This table contains calculated ionisation energy, electron affinity and minimum direct gap for 7 films with (100) faces. Method: HSE06. Code: VASP. The geometries were taken from a prior relaxation with PBEsol.

```
crystal,crystal structure,film,ionisation energy (eV),electron affinity (eV),minimum direct gap (eV)
Pb2SeS(100),P4/nmm,8.6 Å,4.861,3.3,1.68
Si3GeSn2(100),Imm2,"6.2 Å, H-capped",5.007,3.3,1.74
Ga2InSb3(100),Imm2,4.4 Å,5.202,3.5,1.94
Y2TeO2(100),I4/mmm,3.9 Å,4.967,2.9,2.03
MgZnO2(100),Pmmn,6.0 Å,5.885,3.4,2.48
TiSiO4(100),Cmmm,12.5 Å,8.709,5.9,2.77
YbH2(100),Pnma,11.3 Å,6.088,2.0,4.46
```

The minimum direct gap ranges from 1.68 eV for Pb2SeS(100) to 4.46 eV for YbH2(100). The table shows a broad positive relation between ionisation energy and minimum direct gap: a higher ionisation energy usually accompanies a larger minimum direct gap. A deviation: Si3GeSn2(100) has ionisation energy 5.007 eV and minimum direct gap 1.74 eV, while Y2TeO2(100) has ionisation energy 4.967 eV and minimum direct gap 2.03 eV. Although the ionisation energy of Si3GeSn2(100) is higher, its minimum direct gap is smaller.